We calculated the band gaps of 6 crystals of two elements. The method was r2SCAN. The program was VASP 6.6.1. The results are collected in the table below. The crystal structures were relaxed before these calculations. This was done with another method, PBEsol. The column with the mean atomic mass needs no calculation. You can get it from the formula alone.

```
crystal          band gap (eV)  mean atomic mass (u)
KI (rock salt)            4.70                    83
TiO2 (P3_121)             3.89                    27
SrO (rock salt)           3.74                    52
CdCu (P4mm)               0.00                    88
NbC (rock salt)           0.00                    52
NbO2 (P4_2/mnm)           0.00                    42
```

The mean atomic mass does not rise or fall in any clear way with the band gap. For these crystals, the two seem unrelated.